Formation energy, mean nearest-neighbour distance and density of selected crystals of space group P4/mmm

For 7 crystals of space group P4/mmm I calculated formation energy, mean nearest-neighbour distance and density with r2SCAN. The runs were done in the unnamed code, and the results are in the table.

\begin{tabular}{lrrr}
\hline
crystal & formation energy (eV/atom) & mean nearest-neighbour distance (Å) & density (g/cm³) \\
\hline
InCu & 0.131 & 2.827 & 8.7 \\
TiCdCo6C2 & 0.021 & 2.020 & 8.5 \\
TiAlAg2 & -0.032 & 2.780 & 7.3 \\
NbAl6W & -0.311 & 2.700 & 5.9 \\
FePbO2 & -0.678 & 2.415 & 8.7 \\
Cs2InPBr6 & -1.228 & 2.935 & 4.4 \\
NaSc2AgSe4 & -1.384 & 2.739 & 5.2 \\
\hline
\end{tabular}

Sorting by formation energy roughly sorts by density as well, with a higher formation energy usually meaning a higher density. The tendency breaks for TiAlAg2 and FePbO2. Although the formation energy of TiAlAg2 (-0.032 eV/atom) is higher than that of FePbO2 (-0.678 eV/atom), the density of TiAlAg2 (7.3 g/cm³) is lower than that of FePbO2 (8.7 g/cm³).